The table lists the Debye temperature, elastic constant C12, Poisson's ratio and volume per atom of 13 crystals of two elements, calculated with SevenNet-0 in SevenNet 0.13.0.

```
crystal     structure  elastic Debye temperature (K)  C12 (GPa)  Poisson's ratio  volume per atom (Å³)
TiO2         P4_2/mnm                         715.68      169.5           0.3036                 10.70
MoN           WC type                         523.73      278.6           0.3587                 10.26
Co2P     antifluorite                         415.59      162.8           0.3735                 11.53
Fe3Sn      Cu3Au type                         373.13      128.0           0.3240                 13.86
Al2Cu    antifluorite                         368.26       84.9           0.3657                 15.99
CoRh            P-3m1                         358.34      224.3           0.3616                 12.74
GeO2           P3_221                         341.76       16.0           0.2042                 14.32
Al3Ni      Cu3Au type                         312.19       89.0           0.4075                 14.17
ScAs        rock salt                         305.22       53.1           0.3322                 20.72
Li3Cu      Cu3Au type                         241.46       26.6           0.3867                 15.19
ScBi        rock salt                         161.46       20.4           0.3611                 27.64
InSb         wurtzite                         155.52       30.3           0.3457                 36.55
GdAg        CsCl type                         142.76       58.3           0.4024                 24.97
```

Crystals with a higher Debye temperature tend to have a smaller volume per atom. Compared with Al3Ni, Al2Cu has a higher Debye temperature (368.26 K against 312.19 K), while its volume per atom is larger (15.99 Å³ against 14.17 Å³). Among the listed crystals, volume per atom is largest for InSb (36.55 Å³) and smallest for MoN (10.26 Å³).